### Results for crystals of space group P3m1 (band gaps)

What follows are calculated band gaps for 10 crystals of space group P3m1. I did the calculations in VASP at the mBJ level. The crystal structures I started from were relaxed with PBE. The column with the mean atomic mass is taken from the formula, not from the calculations.

| crystal | band gap (eV) | mean atomic mass (u) |
|---|---|---|
| Hg2TeSe | 0.00 | 152 |
| HgZnTe2 | 0.77 | 130 |
| GaIn2N3 | 0.87 | 57 |
| MgHgSe2 | 1.12 | 96 |
| Cd2HgSeS2 | 1.33 | 95 |
| Zn2TeSe | 1.71 | 84 |
| MgCdSe2 | 2.54 | 74 |
| MgZnSe2 | 2.99 | 62 |
| ScGaN2 | 3.36 | 36 |
| MgNiO2 | 4.05 | 29 |

The spread in band gap is set by MgNiO2, at 4.05 eV, and Hg2TeSe, at 0.00 eV. As far as I can see, band gap tends to drop as mean atomic mass rises in this set. Zn2TeSe and GaIn2N3 don't fit the trend. Although Zn2TeSe has the higher mean atomic mass (84 u versus 57 u), its band gap is larger: 1.71 eV against 0.87 eV. Going down the group, the band gap falls at every step: MgZnSe2 2.99 eV, MgCdSe2 2.54 eV, MgHgSe2 1.12 eV.